**Table of surface energy and mean nearest-neighbour distance for a set of films with (010) faces**

The table below lists the surface energy and mean nearest-neighbour distance of 10 films with (010) faces, all calculated with MACE-MPA-0 in MACE 0.3.16.

```
crystal        crystal structure    film  surface energy (J/m²)  mean nearest-neighbour distance (Å)
Fe5Co(010)                  Cmmm   6.0 Å                    2.4                                 2.45
Sc3InN4(010)                C2/m   6.4 Å                    2.0                                 2.09
Ni2SiGe(010)              Pmc2_1   5.6 Å                    1.8                                 2.27
PdPtSi2(010)              Pmc2_1   6.1 Å                    1.7                                 2.37
NiPt3Si4(010)             P2_1/m   5.3 Å                    1.5                                 2.35
MgZnO2(010)               Pmc2_1  22.4 Å                    1.2                                 1.97
KCO2(010)                   Pbam  16.6 Å                    1.1                                 1.63
ZnCd3O4(010)                C2/m   6.6 Å                    1.0                                 2.14
Ga3As2P(010)                Imm2   5.9 Å                    0.6                                 2.39
PdSe2(010)                  Pa-3   6.3 Å                    0.2                                 2.45
```

The mean nearest-neighbour distance does not follow the surface energy in any obvious way here.